**Table: maximum atomic spin moment, substitution energy, distance to the site's neighbours and maximum gap near the Fermi level, mercury-doped crystals**

For each of 9 mercury-doped crystals, the maximum atomic spin moment, substitution energy, distance to the site's neighbours and maximum gap near the Fermi level were calculated with PBE, using VASP, and are entered in the table.

```
crystal	crystal structure	defect	max. spin moment of an atom (μB)	substitution energy (eV)	mean distance to neighbours (Å)	max. gap near the Fermi level (eV)
CrInH2O4	Pm	Hg-doped, cell of 32 atoms	2.69	3.5	2.349	1.15
Ti2GaCuO6	R3	Hg-doped, cell of 40 atoms	0.24	3.8	2.335	1.15
AlGaO3	R3c	Hg-doped, cell of 40 atoms	0.15	6.3	2.269	2.58
LiF	I4/mmm	Hg-doped, +0.5% biaxial strain in the (001) plane, cell of 32 atoms	0.42	6.6	2.530	4.18
GaInO3	Cm	Hg-doped, cell of 30 atoms	0.12	5.3	2.220	0.68
AlBO3	R-3c	Hg-doped, cell of 40 atoms	0.19	9.2	2.239	4.15
K2NaCl3	P-3m1	Hg-doped, cell of 24 atoms	0.39	3.4	3.078	2.84
AlGa2N3	P3m1	Hg-doped, cell of 24 atoms	0.21	5.0	2.222	1.05
In2O3	R-3c	Hg-doped, cell of 30 atoms	0.13	4.6	2.348	0.26
```

Hg-doped CrInH2O4 has the largest maximum atomic spin moment, at 2.69 μB. Hg-doped GaInO3 has the smallest, at 0.12 μB. There is a general tendency here for a larger maximum atomic spin moment to go with a larger distance to the site's neighbours. Hg-doped AlGa2N3 goes against this: its maximum atomic spin moment is larger than that of Hg-doped In2O3 (0.21 μB against 0.13 μB), yet its distance to the site's neighbours of 2.222 Å is smaller than the 2.348 Å of Hg-doped In2O3. Split by whether they contain indium: 3 crystals do, with a mean maximum atomic spin moment of 0.98 μB, and the rest average 0.27 μB.